Below are 9 point defects in crystals that contain aluminium with their distance to the site's neighbours, substitution energy and change in volume per atom. The values come from PBEsol calculations run in VASP 6.6.1.

```
crystal      crystal structure                      defect  mean distance to neighbours (Å)  substitution energy (eV)  change in volume (%)
TaNbAl6                 P4/mmm  Zr-doped, cell of 32 atoms                            2.849                      −0.1                 1.221
ScAlN2                    C2/m   S-doped, cell of 48 atoms                            2.354                       2.2                 2.344
Al4GaSb2As3                R3m  Si-doped, cell of 30 atoms                            2.413                       0.7                −2.002
Al3SbAs2                  P3m1  Ge-doped, cell of 24 atoms                            2.450                       0.5                −2.164
AlNi                 CsCl type  Ga-doped, cell of 32 atoms                            2.481                       0.5                 0.072
ScAlO3                     R3c  Ga-doped, cell of 40 atoms                            1.988                       3.1                 1.203
Al4CuRu                   I422  Ni-doped, cell of 24 atoms                            2.500                      −0.8                 0.145
Ti3Al                 P6_3/mmc  Fe-doped, cell of 24 atoms                            2.789                       1.7                −1.096
AlGa3PN3                  P3m1   C-doped, cell of 32 atoms                            1.945                       2.0                 0.044
```

Where the substitution energy is higher, the distance to the site's neighbours is mostly smaller. Fe-doped Ti3Al and Ge-doped Al3SbAs2 go against this. Although Fe-doped Ti3Al has the higher substitution energy of the two (1.7 eV and 0.5 eV), its distance to the site's neighbours of 2.789 Å is larger than the 2.450 Å of Ge-doped Al3SbAs2. At one end of the distance to the site's neighbours column stands Zr-doped TaNbAl6 with 2.849 Å. At the other end stands C-doped AlGa3PN3 with 1.945 Å.

The defects carry no charge. Atoms removed or added are exchanged with the pure elements.